For 8 films with (0001) faces, the band gap, ionisation energy and mean nearest-neighbour distance were calculated with PBE, using CP2K 2026.2, and the results are collected in the table.

<table>
<tr><th>crystal</th><th>crystal structure</th><th>film</th><th>band gap (eV)</th><th>ionisation energy (eV)</th><th>mean nearest-neighbour distance (Å)</th></tr>
<tr><td>CO2(0001)</td><td>P3_121</td><td>6.1 Å</td><td>5.07</td><td>9.29</td><td>1.3273</td></tr>
<tr><td>LaCl3(0001)</td><td>P6_3/m</td><td>6.6 Å</td><td>4.03</td><td>6.86</td><td>2.8121</td></tr>
<tr><td>Al2O3(0001)</td><td>R-3c</td><td>10.8 Å</td><td>4.95</td><td>6.56</td><td>1.8183</td></tr>
<tr><td>In2O3(0001)</td><td>R-3c</td><td>12.1 Å</td><td>1.11</td><td>6.38</td><td>2.1240</td></tr>
<tr><td>Te(0001)</td><td>P3_221</td><td>6.0 Å</td><td>0.50</td><td>5.65</td><td>3.1144</td></tr>
<tr><td>Rh4Ir2S9(0001)</td><td>–</td><td>8 Å, Ir at the surface</td><td>0.16</td><td>5.21</td><td>2.2806</td></tr>
<tr><td>In2Rh4S9(0001)</td><td>–</td><td>8 Å, In at the surface</td><td>1.02</td><td>5.20</td><td>2.3577</td></tr>
<tr><td>Rh2O3(0001)</td><td>R-3c</td><td>9.4 Å</td><td>0.42</td><td>4.99</td><td>1.9987</td></tr>
</table>

The ionisation energy and the band gap move mostly in the same direction: a higher ionisation energy usually goes with a larger band gap. The ionisation energy of LaCl3(0001) is higher than that of Al2O3(0001), 6.86 eV compared with 6.56 eV, and still its band gap is smaller: 4.03 eV for LaCl3(0001), 4.95 eV for Al2O3(0001).

In the band gap column, the top value is found for CO2(0001) and the bottom value for Rh4Ir2S9(0001), 5.07 eV and 0.16 eV respectively. The 3 crystals that contain rhodium have a mean band gap of 0.53 eV, the others one of 3.13 eV.